Calculated gap between filled and empty levels, defect formation energy and maximum shift of a host atom of point defects in crystals that contain nitrogen

Below are 16 point defects in crystals that contain nitrogen with their gap between filled and empty levels, defect formation energy and maximum shift of a host atom. All values were calculated with r2SCAN using VASP.

| crystal | crystal structure | defect | gap between filled and empty levels (eV) | defect formation energy (eV) | max. shift of a host atom (Å) |
|---|---|---|---|---|---|
| Al3Ga5N8 | P3m1 | Al-on-Ga antisite (site 5 of 5), cell of 48 atoms | 2.947 | -2.0 | 0.06 |
| YSc2AlN4 | C2/m | Y-on-Al antisite, cell of 32 atoms | 0.664 | -1.4 | 0.16 |
| SiGe4SnN8 | C2/m | Sn-on-Ge antisite (4-fold site), cell of 28 atoms | 2.032 | 0.7 | 0.13 |
| Ge3N4 | P31c | O interstitial, cell of 29 atoms | 2.212 | 1.2 | 0.43 |
| Al2Ga3InP3N3 | P31m | P vacancy (next to 1 Al and 3 Ga), cell of 35 atoms | 0.000 | 1.7 | 0.39 |
| GaAlN2 | R3m | Ga-on-Al antisite, cell of 28 atoms | 3.111 | 2.0 | 0.06 |
| Si2GeN4 | P2_1/m | Ge-on-Si antisite (site 1 of 2), cell of 28 atoms | 4.216 | 2.7 | 0.08 |
| ScInN2 | R-3m | N vacancy (next to 3 In and 3 Sc), cell of 31 atoms | 0.000 | 3.0 | 0.09 |
| SiGe5N8 | Pm | N vacancy (site 5 of 8), cell of 27 atoms | 0.000 | 3.0 | 0.16 |
| H4NF | P6_3mc | H vacancy (site 2 of 2), cell of 35 atoms | 2.652 | 3.1 | 0.61 |
| Ge2SiN4 | I-42d | Li interstitial, cell of 29 atoms | 0.000 | 3.1 | 0.22 |
| Al6As3PN2 | P31m | Al-on-As antisite, cell of 36 atoms | 0.050 | 3.3 | 0.40 |
| Ga4InN5 | I-4 | N vacancy (next to 4 Ga), cell of 29 atoms | 0.000 | 4.2 | 0.01 |
| YSc2InN4 | P2/m | In-on-Sc antisite (site 1 of 2), cell of 32 atoms | 1.321 | 4.6 | 0.07 |
| ScAl3N4 | Pm-3m | N vacancy (next to 6 Al), cell of 31 atoms | 0.000 | 6.3 | 0.07 |
| AlBN2 | P3m1 | N-on-Al antisite, cell of 36 atoms | 2.313 | 7.4 | 0.29 |

There is no clear connection between the gap between filled and empty levels and the maximum shift of a host atom for these crystals. The largest maximum shift of a host atom in the table belongs to the H vacancy in H4NF, at 0.61 Å, and the smallest maximum shift of a host atom belongs to the N vacancy in Ga4InN5, at 0.01 Å.